This table lists the volume per atom, lattice parameter b and density of 6 crystals of space group Pmc2_1 that contain sulfur. All values were calculated with PET-OMAD-S in UPET 0.3.1.

| crystal | volume per atom (Å³) | b (Å) | density (g/cm³) |
|---|---|---|---|
| KHS | 30.4 | 4.66 | 1.315 |
| ZnCuS2 | 18.0 | 6.37 | 4.448 |
| CuAgAs2S2 | 20.7 | 5.64 | 5.142 |
| GePbSeS | 23.6 | 4.19 | 6.877 |
| Cu3PS4 | 17.3 | 6.13 | 4.186 |
| NaHS | 21.6 | 4.20 | 1.439 |

Start with the extremes. ZnCuS2 has the largest lattice parameter b in the table, at 6.37 Å. GePbSeS has the smallest, at 4.19 Å. Now compare volume per atom and lattice parameter b. Crystals with a larger volume per atom mostly have a smaller lattice parameter b. This is a tendency, not a strict rule. Not every pair follows the trend. For KHS the volume per atom is 30.4 Å³ and the lattice parameter b is 4.66 Å. For GePbSeS they are 23.6 Å³ and 4.19 Å. So KHS has the larger volume per atom, but its lattice parameter b is larger. The mean lattice parameter b is 6.05 Å for the 3 crystals that contain copper. It is 4.35 Å for the others in the table.